Calculated elastic constant C11, mean nearest-neighbour distance, longitudinal speed of sound and transverse speed of sound of crystals of the Cu3Au type that contain gold

Calculations with PET-OMat-S in UPET 0.3.1 were performed for 15 crystals of the Cu3Au type that contain gold, and the resulting elastic constant C11, mean nearest-neighbour distance, longitudinal speed of sound and transverse speed of sound are collected in the table below.

\begin{tabular}{lrrrr}
\hline
crystal & C11 (GPa) & mean nearest-neighbour distance (Å) & longitudinal speed of sound (km/s) & transverse speed of sound (km/s) \\
\hline
Ni3Au & 241 & 2.609 & 4.7 & 2.3 \\
Co3Au & 257 & 2.616 & 4.9 & 2.7 \\
Cu3Au & 173 & 2.665 & 4.0 & 1.9 \\
Fe3Au & 147 & 2.666 & 4.0 & 1.9 \\
AuPt3 & 232 & 2.836 & 3.6 & 1.4 \\
NiAu3 & 165 & 2.838 & 3.3 & 1.2 \\
CuAu3 & 158 & 2.856 & 3.2 & 1.2 \\
CoAu3 & 148 & 2.860 & 3.1 & 1.1 \\
FeAu3 & 138 & 2.877 & 3.0 & 0.9 \\
Ti3Au & 157 & 2.878 & 4.5 & 1.9 \\
ZnAu3 & 137 & 2.896 & 3.1 & 1.0 \\
VAu3 & 130 & 2.916 & 3.0 & 0.9 \\
MgAu3 & 129 & 2.930 & 3.1 & 1.2 \\
AgAu3 & 136 & 2.935 & 3.0 & 1.0 \\
YAu3 & 135 & 3.083 & 3.0 & 0.9 \\
\hline
\end{tabular}

The elastic constant C11 ranges from 129 GPa for MgAu3 to 257 GPa for Co3Au. Crystals with a higher elastic constant C11 mostly have a smaller mean nearest-neighbour distance. This does not hold for CuAu3 and Fe3Au. The elastic constant C11 of CuAu3 is higher (158 GPa against 147 GPa), but its mean nearest-neighbour distance is larger (2.856 Å against 2.666 Å).